Overview of the Fermi velocity and density of states near the Fermi level of crystals of space group P4mm

I computed the Fermi velocity and density of states near the Fermi level of 6 crystals of space group P4mm at the PBEsol level with FLEUR MaX-R8.1, and the table below summarizes the values. Before these calculations, I relaxed all structures with LDA. The mean atomic mass follows from the formula alone and is not a result of the calculations.

```
crystal   mean atomic mass (u)  mean Fermi velocity (×10⁵ m/s)  DOS within 0.2 eV of the Fermi level (states/eV per atom)
TiFeCoRe                  87.2                           1.900                                                        1.2
TiFeNiRe                  87.2                           2.018                                                        1.2
Ti2InAg                   79.6                           2.587                                                        1.0
TiFeRhRe                  98.2                           2.577                                                        0.8
TiFeIrRe                 120.5                           2.826                                                        0.7
CoNiCu2                   61.2                           3.498                                                        0.7
```

CoNiCu2 has the highest Fermi velocity in the table, at 3.498 ×10⁵ m/s, while the lowest Fermi velocity, 1.900 ×10⁵ m/s, belongs to TiFeCoRe. There is a general tendency for the density of states near the Fermi level to be lower when the Fermi velocity is higher. For Ti2InAg and TiFeRhRe, the trend is reversed: Ti2InAg has the higher Fermi velocity of the two (2.587 ×10⁵ m/s and 2.577 ×10⁵ m/s), but the density of states near the Fermi level of Ti2InAg (1.0 states/eV per atom) is higher than that of TiFeRhRe (0.8 states/eV per atom).

Calculations of this kind cannot tell whether every crystal listed here can be synthesised, and some are known only as computed structures.